## Table of shear modulus, mean nearest-neighbour distance and elastic constant C12 for crystals that contain selenium

The shear modulus, mean nearest-neighbour distance and elastic constant C12 in the following table are calculated values. They were obtained with Stillinger-Weber in LAMMPS 22 Jul 2025 for 8 crystals that contain selenium. Whether all of these crystals can be made is not something these calculations can show. Some exist only as computed structures.

```
crystal              shear modulus (GPa)  mean nearest-neighbour distance (Å)  C12 (GPa)
Zn2Hg2Te2SeS (P3m1)                 21.8                                 2.51      44.03
HgCdSe2 (P-4m2)                     24.6                                 2.62      29.80
Zn3Te2Se (I-4m2)                    27.2                                 2.56      42.89
ZnCdSe2 (P-4m2)                     29.5                                 2.51      31.61
Cd3HgSe3S (R3m)                     29.8                                 2.57      35.32
ZnCdSe2 (I-42d)                     30.1                                 2.51      39.97
Zn8TeSe7 (R3m)                      30.3                                 2.46      57.55
Zn5HgSe3S3 (P3m1)                   30.9                                 2.41      54.28
```

- On the whole, the mean nearest-neighbour distance falls as the elastic constant C12 rises: where the elastic constant C12 is higher, the mean nearest-neighbour distance is mostly smaller.
- Zn3Te2Se and ZnCdSe2 (P-4m2) go against this tendency. The elastic constant C12 is 42.89 GPa for Zn3Te2Se and 31.61 GPa for ZnCdSe2 (P-4m2), so it is higher for Zn3Te2Se, but the mean nearest-neighbour distance of Zn3Te2Se is larger: 2.56 Å compared with 2.51 Å.
- Of all crystals in the table, HgCdSe2 has the largest mean nearest-neighbour distance (2.62 Å), and Zn5HgSe3S3 has the smallest mean nearest-neighbour distance (2.41 Å).